Crystals that contain indium: formation energy, mean nearest-neighbour distance and band gap

Calculations with PBE+D3, run in VASP, supplied the formation energy, mean nearest-neighbour distance and band gap of the 9 crystals that contain indium collected in the table below. One column stands apart: the mean atomic mass is read off the formula, not obtained from the calculations.

| crystal | structure | mean atomic mass (u) | formation energy (eV/atom) | mean nearest-neighbour distance (Å) | band gap (eV) |
|---|---|---|---|---|---|
| In3Te4 | Fd-3m | 122.1 | -0.249 | 2.903 | 0.00 |
| GaIn3As4 | P-43m | 89.2 | -0.258 | 2.561 | 0.00 |
| Ga4In2SbAs5 | P3m1 | 83.7 | -0.237 | 2.538 | 0.00 |
| AlGaIn2As4 | P-42m | 78.3 | -0.313 | 2.525 | 0.19 |
| AlInAs2 | P-4m2 | 72.9 | -0.350 | 2.524 | 0.61 |
| AlInP2 | P-4m2 | 50.9 | -0.429 | 2.427 | 1.64 |
| InBP2 | P3m1 | 46.9 | 0.132 | 2.131 | 0.00 |
| AlInCu2O4 | P-3m1 | 41.6 | -1.539 | 1.914 | 0.62 |
| Al3Ga2InN6 | P31m | 34.9 | -0.882 | 1.928 | 2.10 |

At one end of the range stands In3Te4, whose mean nearest-neighbour distance of 2.903 Å is the largest here. At the other end is AlInCu2O4, with 1.914 Å. In most cases, the crystals with the higher mean atomic mass are also the ones with the larger mean nearest-neighbour distance. The comparison between AlInCu2O4 and Al3Ga2InN6 breaks the pattern. The mean atomic mass is 41.6 u for AlInCu2O4 and 34.9 u for Al3Ga2InN6, but the mean nearest-neighbour distance of AlInCu2O4, 1.914 Å, is smaller than the 1.928 Å found for Al3Ga2InN6.